Here the calculated volume per atom and density are shown for 6 crystals that contain cadmium. The values come from PBEsol calculations carried out in SIESTA 5.4.2. The mean atomic mass in the table is not a result of the calculations. It follows directly from the chemical formula.

| crystal | volume per atom (Å³) | density (g/cm³) | mean atomic mass (u) |
|---|---|---|---|
| CdSe (rock salt) | 22.45 | 7.078 | 95.69 |
| CdAs2 (I4_122) | 25.44 | 5.705 | 87.42 |
| CdGeAs2 (I-42d) | 25.30 | 5.495 | 83.72 |
| CdS (zinc blende) | 24.81 | 4.835 | 72.23 |
| CdF2 (fluorite) | 13.04 | 6.387 | 50.14 |
| CdO2 (CdI2 type) | 11.61 | 6.885 | 48.14 |

The volume per atom ranges from 11.61 Å³ for CdO2 to 25.44 Å³ for CdAs2. In this table, a larger volume per atom mostly goes along with a higher mean atomic mass. One exception is CdGeAs2 compared with CdSe: its volume per atom is larger, 25.30 Å³ against 22.45 Å³, but its mean atomic mass of 83.72 u is lower than the 95.69 u of CdSe.